### Point defects in crystals that contain silicon: distance to the site's neighbours and change in volume per atom

This table collects calculated distance to the site's neighbours and change in volume per atom for 11 point defects in crystals that contain silicon, obtained with PBE in GPAW 26.7.0.

```
crystal	crystal structure	defect	mean distance to neighbours (Å)	change in volume (%)
SrPtSi	P2_13	12.5% Ca	3.652	-0.862
ZrPtSi	Pnma	25% Ti	3.026	-2.183
ZrSi	Pnma	6.25% Nb, −0.75% biaxial strain in the (010) plane	2.745	-0.529
Si3Sn	R3m	8.33% Bi	2.732	5.250
ZrTi3Si4	Pm	8.33% V	2.665	-0.629
MnSi	P2_13	25% Zn	2.641	4.184
SiGe2Sn	I-42d	As-doped, cell of 32 atoms	2.605	0.988
RhSi	P2_13	Ga-doped, cell of 32 atoms	2.597	0.678
Si	C2/m	Sn-doped, cell of 32 atoms	2.595	1.944
CoSi2	fluorite	25% Pd	2.468	5.960
HfSiC2	P3m1	5.56% P	2.373	3.023
```

As a tendency, the change in volume per atom decreases as the distance to the site's neighbours increases, so crystals with a larger distance to the site's neighbours mostly show a smaller change in volume per atom. Compared with Ga-doped RhSi, Si3Sn with 8.33% Bi has a larger distance to the site's neighbours (2.732 Å against 2.597 Å) but a larger change in volume per atom (5.250 % against 0.678 %), which runs against the trend. Likewise, MnSi with 25% Zn has a larger distance to the site's neighbours than Sn-doped Si (2.641 Å and 2.595 Å), while its change in volume per atom is larger, with 4.184 % compared with 1.944 %. The distance to the site's neighbours ranges from 2.373 Å for HfSiC2 with 5.56% P to 3.652 Å for SrPtSi with 12.5% Ca. The distance to the site's neighbours is almost equal for MnSi with 25% Zn and Ga-doped RhSi, at 2.641 Å and 2.597 Å, while the change in volume per atom differs clearly, at 4.184 % and 0.678 %.